Collected here are the mean nearest-neighbour distance and surface energy of 10 films that contain oxygen. None of the values is taken from experiment, since each was obtained in a SevenNet-0+D3(BJ) calculation with SevenNet 0.13.0.

| crystal | crystal structure | film | mean nearest-neighbour distance (Å) | surface energy (J/m²) |
|---|---|---|---|---|
| KBrO3(11-20) | R3m | 11.8 Å | 1.90 | 0.27 |
| Sc2Si2O7(110) | C2/m | 15.2 Å | 1.72 | 1.15 |
| Al2O3(11-20) | R-3 | 9.6 Å | 1.82 | 1.98 |
| Sc2TiSiO7(010) | Cm | 4.4 Å | 1.79 | 1.60 |
| Mg2ZnO3(001) | Immm | 18.2 Å | 2.08 | 2.49 |
| Li4WO4(101) | I4/m | 5.8 Å | 1.90 | 0.62 |
| LiBiO3(11-20) | R-3c | 8.2 Å | 1.97 | 1.25 |
| SnO2(0001) | P3_221 | 6.3 Å | 1.97 | 1.14 |
| YTaO4(010) | P2/c | 10.8 Å | 1.97 | 0.95 |
| HfSiO4(100) | I-4m2 | 7.5 Å | 1.81 | 0.84 |

The calculated mean nearest-neighbour distance reaches its largest value for Mg2ZnO3(001), namely 2.08 Å, and its smallest for Sc2Si2O7(110), namely 1.72 Å. No evident connection between the mean nearest-neighbour distance and the surface energy can be read from the table. The comparison of Al2O3(11-20) with HfSiO4(100) shows that a similar mean nearest-neighbour distance (1.82 Å and 1.81 Å) can go along with a distinctly different surface energy (1.98 J/m² and 0.84 J/m²).